For 8 crystals that contain gadolinium, the maximum atomic spin moments given here were calculated with revPBE, using PySCF 2.15.1. The crystal structures had been relaxed with PBEsol before these calculations. The mean atomic mass is included for comparison. It follows from the formula and was not calculated.

| crystal | mean atomic mass (u) | max. spin moment of an atom (μB) |
|---|---|---|
| GdNi3B (Pm-3m) | 68.83 | 7.03 |
| GdRh3B (Pm-3m) | 95.36 | 7.04 |
| GdCl3 (P6_3/m) | 65.90 | 7.05 |
| GdPd3B (Pm-3m) | 97.46 | 7.06 |
| Gd2AuSn4 (P-4m2) | 140.90 | 7.12 |
| LaGdRu4Si4 (Cmmm) | 81.28 | 7.12 |
| GdSb (rock salt) | 139.50 | 7.14 |
| GdAg3B (Pm-3m) | 98.33 | 7.38 |

At 7.38 μB, the maximum atomic spin moment of GdAg3B is the largest listed here. The smallest value, 7.03 μB, is that of GdNi3B. Taken as a whole, the table shows a tendency for the mean atomic mass to be higher in crystals whose maximum atomic spin moment is larger. GdAg3B goes against this trend. Its maximum atomic spin moment is larger than that of Gd2AuSn4, 7.38 μB against 7.12 μB. Yet its mean atomic mass is lower, 98.33 u against 140.90 u.